Calculations with PBE in GPAW yield the defect formation energy and maximum gap near the Fermi level of 9 germanium interstitials, which the table collects.

| crystal | crystal structure | defect | defect formation energy (eV) | max. gap near the Fermi level (eV) |
|---|---|---|---|---|
| Ca2Ge | I4/mmm | Ge interstitial, +1.5% biaxial strain in the (001) plane, cell of 25 atoms | 2.0 | 0.3 |
| ZnGeAs2 | I-42d | Ge interstitial, cell of 33 atoms | 2.7 | 0.2 |
| SiGe | zinc blende | Ge interstitial, cell of 55 atoms | 3.3 | 0.3 |
| Si3Ge5 | P-43m | Ge interstitial, cell of 33 atoms | 3.6 | 0.3 |
| Si5Ge7 | Cm | Ge interstitial, cell of 37 atoms | 3.6 | 0.4 |
| Si5Ge | I-4m2 | Ge interstitial, cell of 31 atoms | 3.7 | 0.5 |
| Si7Ge | P-43m | Ge interstitial, cell of 33 atoms | 3.8 | 0.4 |
| Si3Ge3N8 | P-6 | Ge interstitial, cell of 29 atoms | 5.2 | 2.7 |
| GeC | wurtzite | Ge interstitial, cell of 49 atoms | 10.8 | 1.0 |

The highest defect formation energy in the table belongs to the Ge interstitial in GeC, the lowest defect formation energy to the Ge interstitial in Ca2Ge. A higher defect formation energy is, for the most part, accompanied by a larger maximum gap near the Fermi level. The Ge interstitial in ZnGeAs2 and the Ge interstitial in Ca2Ge go against this tendency: the Ge interstitial in ZnGeAs2 has the higher defect formation energy of the two (2.7 eV against 2.0 eV), yet its maximum gap near the Fermi level, 0.2 eV, is smaller than that of the Ge interstitial in Ca2Ge, 0.3 eV.

The defect energies apply to neutral defects, with atoms exchanged with the pure elements.